## Crystals of two elements: Fermi velocity, density of states near the Fermi level and volume per atom

For 12 crystals of two elements, the table lists Fermi velocity, density of states near the Fermi level and volume per atom as calculated at the SCAN level in VASP. Note on the table: the mean atomic mass is taken from the formula and is not a calculated quantity.

```
crystal	mean Fermi velocity (×10⁵ m/s)	mean atomic mass (u)	DOS within 0.2 eV of the Fermi level (states/eV per atom)	volume per atom (Å³)
CsO2 (I4/mmm)	0.9	54.97	2.29	22.776
TmN (rock salt)	1.1	91.47	2.19	13.778
PdIr2 (I4/mmm)	4.4	163.62	1.09	14.007
Li3As (Cu3Au type)	4.6	23.94	0.45	15.301
RhW (WC type)	5.3	143.38	0.78	14.366
ZrPd (CsCl type)	5.3	98.82	1.00	18.370
CaGe2 (I4/mmm)	5.9	61.78	0.46	24.294
NiAs (NiAs type)	6.6	66.81	0.46	13.751
AlAs (rock salt)	7.5	50.95	0.36	18.101
WMo (Cmme)	7.8	139.90	0.49	15.521
RhSn (NiAs type)	8.0	110.81	0.36	18.886
Ag3Sn (Fm-3m)	11.9	110.58	0.22	18.735
```

On the whole, the density of states near the Fermi level falls as the Fermi velocity rises, though not for every pair. The tendency does not hold for WMo and Li3As. Although WMo has the higher Fermi velocity, 7.8 ×10⁵ m/s compared with 4.6 ×10⁵ m/s, its density of states near the Fermi level of 0.49 states/eV per atom is higher than the 0.45 states/eV per atom of Li3As.